Here we look at 10 crystals of space group P4/mmm that contain oxygen. Their densities of states near the Fermi level were calculated with PBEsol, using CP2K, and are collected in the table. The structures were not relaxed with the same method: that step was done earlier with PBE. The mean atomic mass is taken from the formula, not computed in the calculations.

```
crystal    mean atomic mass (u)  DOS within 0.2 eV of the Fermi level (states/eV per atom)
La2TiRuO6                    52                                                      0.296
SrCaRu2O6                    43                                                      1.050
SrCaAl2O6                    28                                                      0.635
Y2TiNiO6                     38                                                      0.188
Sr2HfNbO6                    54                                                      0.224
Ca2VMnO6                     28                                                      0.196
La2ScTiO6                    47                                                      0.334
Y2TiMnO6                     38                                                      0.310
Ba2MoPbO6                    67                                                      0.413
BaSrTa2O6                    68                                                      0.244
```

Looking down the density of states near the Fermi level column, the largest value belongs to SrCaRu2O6 (1.050 states/eV per atom) and the smallest to Y2TiNiO6 (0.188 states/eV per atom). The density of states near the Fermi level does not follow the mean atomic mass in any clear way for these crystals. If we separate the 3 crystals that contain calcium from the rest, the mean density of states near the Fermi level is 0.627 states/eV per atom for the first group and 0.287 states/eV per atom for the second.